Data set on films that contain antimony: work function, density of states near the Fermi level and surface energy

The table below lists the work function, density of states near the Fermi level and surface energy of 17 films that contain antimony, as calculated with PBE in GPAW.

```
crystal            crystal structure    film  work function (eV)  DOS within 0.2 eV of the Fermi level (states/eV per atom)  surface energy (J/m²)
AlInSbAs(11-20)                  R3m   7.9 Å               3.865                                                      0.268                   0.24
InAu2BiSb2(11-20)                R3m   9.3 Å               4.140                                                      0.386                   0.43
PtSb(11-20)                NiAs type   8.5 Å               4.638                                                      0.432                   0.73
Hf3Sb(0001)                 P6_3/mmc   7.7 Å               4.026                                                      1.107                   1.20
BaPtSb(11-20)                  P-6m2  11.5 Å               3.521                                                      0.676                   0.68
TiSb2(101)                    I4/mcm   6.6 Å               4.364                                                      0.678                   0.94
InCuAuSb(11-20)                 P3m1   6.5 Å               4.558                                                      0.550                   0.66
Cu2Sb(100)                    P4/nmm   4.0 Å               4.784                                                      0.830                   0.65
LuZrSb(100)                   I4/mmm   6.4 Å               3.564                                                      1.215                   1.27
SrZrGaSb(010)                   Amm2   6.3 Å               3.325                                                      1.186                   0.93
LaPd2Sb2(100)                 P4/nmm   9.4 Å               4.136                                                      0.564                   0.71
LaCuSbO(100)                  P4/nmm   6.1 Å               2.388                                                      0.114                   0.62
AlSb(100)                      I-4m2   8.2 Å               4.381                                                      0.477                   0.52
FeRh2Sb(100)                  I4/mmm   4.0 Å               4.508                                                      1.166                   1.42
FeSb2(010)                      Pnnm  16.3 Å               4.714                                                      0.832                   0.93
NiSb2(010)                      Pnnm  15.9 Å               4.437                                                      0.502                   0.76
Ba2AlSb(010)                    Amm2  10.5 Å               2.834                                                      0.927                   0.60
```

In general, the surface energy is higher where the density of states near the Fermi level is higher. This does not hold for Ba2AlSb(010) compared with NiSb2(010). With a higher density of states near the Fermi level, 0.927 states/eV per atom versus 0.502 states/eV per atom, Ba2AlSb(010) nonetheless has a lower surface energy, 0.60 J/m² versus 0.76 J/m².

The lowest density of states near the Fermi level was calculated for LaCuSbO(100), 0.114 states/eV per atom, whereas LuZrSb(100) reaches the highest density of states near the Fermi level in the set, 1.215 states/eV per atom. A mean density of states near the Fermi level of 0.401 states/eV per atom is obtained for the 3 crystals that contain indium, compared with 0.765 states/eV per atom for the others. SrZrGaSb(010) and FeRh2Sb(100) have nearly the same density of states near the Fermi level (1.186 states/eV per atom and 1.166 states/eV per atom) but clearly different surface energies (0.93 J/m² and 1.42 J/m²).